## Crystals that contain tellurium: shear modulus, Poisson's ratio, Debye temperature and volume per atom

The table below lists the shear modulus, Poisson's ratio, Debye temperature and volume per atom of 14 crystals that contain tellurium, calculated with PBEsol in VASP.

| crystal | shear modulus (GPa) | Poisson's ratio | elastic Debye temperature (K) | volume per atom (Å³) |
|---|---|---|---|---|
| Mg6TeSeO12 (R-3) | 74.84 | 0.2657 | 633 | 10.72 |
| HfSiTe (P4/nmm) | 44.90 | 0.1837 | 269 | 20.94 |
| AlGaTeS2 (Pmm2) | 20.10 | 0.2098 | 258 | 24.99 |
| CaY2TeSe3 (Pm) | 27.36 | 0.2312 | 257 | 28.98 |
| Mg2Zn4Te3S3 (Cm) | 20.94 | 0.3270 | 249 | 24.75 |
| Cd2TeS (R-3m) | 26.05 | 0.3286 | 228 | 23.35 |
| LiAgB2Te4 (I-4) | 21.91 | 0.3244 | 227 | 23.12 |
| Mg2TeS (Cm) | 12.96 | 0.3600 | 225 | 27.37 |
| CaSnTe2 (P4/mmm) | 23.84 | 0.2696 | 219 | 31.45 |
| Ga2Ag2TeSe3 (Fmm2) | 17.52 | 0.3583 | 197 | 25.60 |
| Cd2TeS (Pmn2_1) | 15.60 | 0.3576 | 184 | 29.11 |
| Mg3ZnCd2Te6 (Cm) | 13.90 | 0.3448 | 178 | 32.67 |
| GaInTe5 (I-4) | 17.05 | 0.1803 | 172 | 31.68 |
| Mg3CdTe4 (Pm) | 11.70 | 0.3589 | 171 | 33.62 |

The Debye temperature ranges from 171 K for Mg3CdTe4 to 633 K for Mg6TeSeO12. In general, the volume per atom is smaller where the Debye temperature is higher. Against this tendency, AlGaTeS2 has a higher Debye temperature than LiAgB2Te4 (258 K and 227 K) but a larger volume per atom (24.99 Å³ and 23.12 Å³). Taken as a group, the 3 crystals that contain selenium have a mean Debye temperature of 362 K, against 216 K for the rest of the table.